Results for crystals of two elements: maximum zone-centre phonon frequency without LO shift, volume per atom and density of states near the Fermi level

Using SIESTA 5.4.2, the maximum zone-centre phonon frequency without LO shift, volume per atom and density of states near the Fermi level of 9 crystals of two elements were calculated with RPBE. The results are tabulated below.

| crystal | max. phonon at Γ, no LO shift (cm⁻¹) | volume per atom (Å³) | DOS within 0.2 eV of the Fermi level (states/eV per atom) |
|---|---|---|---|
| NbRu (P4/mmm) | 147.6 | 16.31 | 1.2 |
| RuSi (CsCl type) | 216.3 | 12.91 | 0.1 |
| SrAl2 (cubic Laves) | 279.9 | 24.02 | 0.5 |
| Al2Ir (P4/mmm) | 359.9 | 17.56 | 0.3 |
| Al2Co (CdI2 type) | 382.1 | 13.22 | 0.4 |
| Al2Mo (CdI2 type) | 396.6 | 15.45 | 0.6 |
| MoC (WC type) | 589.7 | 10.51 | 0.2 |
| ScB2 (P6/mmm) | 751.0 | 10.18 | 0.3 |
| ZrH2 (I4/mmm) | 1271.8 | 9.37 | 0.2 |

The volume per atom is largest for SrAl2 and smallest for ZrH2, with values of 24.02 Å³ and 9.37 Å³ respectively. Where the maximum zone-centre phonon frequency without LO shift is higher, the volume per atom is usually smaller. Not all crystals follow this pattern. For SrAl2, the maximum zone-centre phonon frequency without LO shift is 279.9 cm⁻¹ and thus higher than the 147.6 cm⁻¹ of NbRu, while the volume per atom of SrAl2 (24.02 Å³) is larger than that of NbRu (16.31 Å³). A second departure is seen between Al2Ir and RuSi. The maximum zone-centre phonon frequency without LO shift is higher for Al2Ir (359.9 cm⁻¹) than for RuSi (216.3 cm⁻¹), whereas the volume per atom is larger for Al2Ir (17.56 Å³) than for RuSi (12.91 Å³). The 4 crystals that contain aluminium have a mean volume per atom of 17.56 Å³, against 11.86 Å³ for the remaining crystals.